This table holds calculated values, not measured ones: the density and minimum optical phonon frequency of 12 crystals of space group R32 that contain oxygen, obtained with MACE-MPA-0 in MACE. I did not calculate the mean atomic mass. It comes directly from the chemical formula.

| crystal | density (g/cm³) | min. optical phonon at Γ (cm⁻¹) | mean atomic mass (u) |
|---|---|---|---|
| NaLiNb2O6 | 4.4 | -204.0 | 31.2 |
| BaTiAl2O6 | 4.9 | -340.6 | 33.5 |
| BaSc2NbO6 | 5.0 | -252.4 | 41.6 |
| SrGeO3 | 5.2 | -59.0 | 41.6 |
| SrLa2SnO6 | 5.2 | -117.9 | 58.0 |
| CrCoO3 | 5.4 | 158.2 | 31.8 |
| BaZrAl2O6 | 5.6 | -249.5 | 37.9 |
| La2ZrPbO6 | 6.4 | -248.5 | 67.2 |
| BaHfAl2O6 | 6.9 | -230.4 | 46.6 |
| Al2SnPbO6 | 7.1 | -206.0 | 47.6 |
| ZrPbBi2O6 | 8.1 | -253.9 | 81.2 |
| LiCuPt2O6 | 8.8 | -212.6 | 55.7 |

The minimum optical phonon frequency ranges from -340.6 cm⁻¹ for BaTiAl2O6 to 158.2 cm⁻¹ for CrCoO3. Knowing the minimum optical phonon frequency of a crystal in this table tells me little about its mean atomic mass. Before reading the table, keep in mind that a negative frequency is my way of recording an imaginary one. If a structure shows an imaginary frequency, it is not stable in this form.